Computed mean nearest-neighbour distance, density and density of states near the Fermi level across crystals that contain antimony

The table lists the mean nearest-neighbour distance, density and density of states near the Fermi level of 9 crystals that contain antimony. All values were calculated with PBE in VASP. Some of these crystals exist only on paper. Whether all of them can be made is not shown by calculations like these.

| crystal | structure | mean nearest-neighbour distance (Å) | density (g/cm³) | DOS within 0.2 eV of the Fermi level (states/eV per atom) |
|---|---|---|---|---|
| GaAg3Au3Sb | R3m | 2.838 | 12.11 | 0.3 |
| TiFeSb | half-Heusler | 2.580 | 7.08 | 1.0 |
| LiLa2NiSb4 | P-4m2 | 2.929 | 6.86 | 0.4 |
| TiZnSbN | P3m1 | 2.104 | 5.82 | 0.6 |
| AlIn3Sb3N | Pmm2 | 2.585 | 5.42 | 0.2 |
| LaTi2SbO6 | R3 | 2.071 | 5.80 | 0.4 |
| Cu3SbS4 | I-42m | 2.331 | 4.57 | 0.3 |
| AuSn2SbSe5 | P3m1 | 2.813 | 6.69 | 0.4 |
| Pd2BiSb | P-6m2 | 2.815 | 10.15 | 0.5 |

In most cases, where the density is higher, the mean nearest-neighbour distance is larger. TiFeSb goes against this. Its density is higher than that of AuSn2SbSe5 (7.08 g/cm³ against 6.69 g/cm³). Yet its mean nearest-neighbour distance is smaller (2.580 Å against 2.813 Å). Likewise, TiZnSbN does not follow the tendency when set against AlIn3Sb3N. Its density is 5.82 g/cm³, while AlIn3Sb3N has 5.42 g/cm³. So TiZnSbN has the higher density. Its mean nearest-neighbour distance of 2.104 Å is still smaller than the 2.585 Å of AlIn3Sb3N. Of all entries, GaAg3Au3Sb shows the highest density, 12.11 g/cm³. At the other end is Cu3SbS4, with 4.57 g/cm³.